The following table gathers calculated maximum atomic spin moment, change in volume per atom and gap between filled and empty levels for 9 point defects in crystals that contain zinc. The calculations were performed in the unnamed plane-wave code at the HSE06 level.

\begin{tabular}{lrrrrr}
\hline
crystal & crystal structure & defect & max. spin moment of an atom (μB) & change in volume (\%) & gap between filled and empty levels (eV) \\
\hline
Cu2ZnSnSe4 & I-4 & Mo-doped, cell of 32 atoms & 1.51 & -1.104 & 1.1 \\
ZnAg2SiO4 & Pc & Au-doped, cell of 32 atoms & 0.33 & 1.911 & 1.2 \\
ZnSe & wurtzite & Mn-doped, cell of 36 atoms & 4.53 & 0.667 & 2.3 \\
InGaZnO4 & R3m & Li-doped, cell of 28 atoms & 0.62 & 1.215 & 1.9 \\
ZnCu2GeS4 & I-42m & 5\% Cl & 0.23 & 1.420 & 1.0 \\
Cu2ZnSnS4 & I-4 & Fe-doped, cell of 32 atoms & 3.53 & 0.141 & 1.4 \\
ZnS & zinc blende & Mn-doped, cell of 32 atoms & 4.45 & 0.749 & 3.1 \\
ZnWO4 & P2/c & Ti-doped, cell of 24 atoms & 0.84 & 0.750 & 2.3 \\
ZnTe & wurtzite & P-doped, cell of 36 atoms & 0.47 & 1.053 & 1.1 \\
\hline
\end{tabular}

A larger gap between filled and empty levels tends to accompany a larger maximum atomic spin moment in this table. Compare Li-doped InGaZnO4 with Mo-doped Cu2ZnSnSe4: the gap between filled and empty levels is larger for Li-doped InGaZnO4 (1.9 eV, against 1.1 eV), whereas the maximum atomic spin moment is smaller (0.62 μB, against 1.51 μB). Those crystals that contain copper, 3 in number, average 1.2 eV in gap between filled and empty levels, whereas the rest average 2.0 eV.